The table lists the effective hole mass, band gap, volume per atom and formation energy of 8 crystals that contain oxygen, calculated with r2SCAN in VASP.

```
crystal    structure  hole mass (mₑ)  band gap (eV)  volume per atom (Å³)  formation energy (eV/atom)
Cu7AgO4         C2/m            0.65          0.685                13.467                      -0.477
Zn4Cd3O7        Imm2            0.29          0.436                13.645                      -1.429
Zn4CdO5        I-4m2            0.41          0.705                12.678                      -1.544
GaAsO3           R3m            1.62          3.355                12.498                      -1.626
Si2GeSnO8         Pm            1.38          3.151                 9.209                      -2.292
Sc2AlInO6      P-6m2            1.42          2.996                11.758                      -3.128
Zr3SiO8         Pmmm            1.13          1.899                10.263                      -3.149
Zr3TiO8         Pmm2            1.61          3.027                11.012                      -3.615
```

Crystals with a larger band gap mostly have a larger effective hole mass as well. Against this tendency, Zn4CdO5 has a larger band gap than Cu7AgO4 (0.705 eV against 0.685 eV) and yet a smaller effective hole mass (0.41 mₑ against 0.65 mₑ). The band gap ranges from 0.436 eV for Zn4Cd3O7 to 3.355 eV for GaAsO3.